Mean nearest-neighbour distance and maximum zone-centre phonon frequency without LO shift in a set of crystals that contain caesium

This entry holds the mean nearest-neighbour distance and maximum zone-centre phonon frequency without LO shift of 7 crystals that contain caesium, as calculated with PET-OMat-S in UPET 0.3.1.

| crystal | structure | mean nearest-neighbour distance (Å) | max. phonon at Γ, no LO shift (cm⁻¹) |
|---|---|---|---|
| Cs2InSbBrCl5 | I4mm | 2.941 | 227.8 |
| CsCuBr3 | P6_3/mmc | 2.854 | 162.1 |
| Cs2HfPCl | P-6m2 | 3.076 | 291.6 |
| Cs3NbAl2Ge3 | P-62m | 3.032 | 301.9 |
| Cs2CuPbBr6 | Fm-3m | 2.920 | 153.1 |
| CsRbIn2Cl6 | F-43m | 2.881 | 247.1 |
| Cs2GePbCl6 | P4/mmm | 2.941 | 229.8 |

In most pairs of crystals, the one with the larger mean nearest-neighbour distance also has the higher maximum zone-centre phonon frequency without LO shift. Cs2InSbBrCl5 and CsRbIn2Cl6 go against this tendency. Cs2InSbBrCl5 has the larger mean nearest-neighbour distance (2.941 Å against 2.881 Å), yet its maximum zone-centre phonon frequency without LO shift is lower (227.8 cm⁻¹ against 247.1 cm⁻¹). The mean nearest-neighbour distance is largest for Cs2HfPCl, with 3.076 Å, and smallest for CsCuBr3, with 2.854 Å.